**Calculated minimum direct gaps for crystals of space group I4/mcm**

This entry holds the minimum direct gaps of 7 crystals of space group I4/mcm, as calculated with G0W0@PBE in VASP 6.6.1. The crystal structures had been relaxed with PBE before these calculations. Unlike the other columns, the mean atomic mass is taken from the formula rather than calculated.

```
crystal,minimum direct gap (eV),mean atomic mass (u)
NaInTe2,1.480,98.3
LiInTe2,1.217,94.2
YAlO3,5.533,32.8
LaAlO3,4.928,42.8
SrSnO3,3.007,50.9
KHF2,10.984,19.5
AlInO3,1.633,38.0
```

On the whole, the mean atomic mass falls as the minimum direct gap rises: where the minimum direct gap is larger, the mean atomic mass is mostly lower. Compare NaInTe2 and LiInTe2: minimum direct gap 1.480 eV and 1.217 eV, mean atomic mass 98.3 u and 94.2 u. Here the crystal with the larger minimum direct gap has the higher mean atomic mass, against the trend.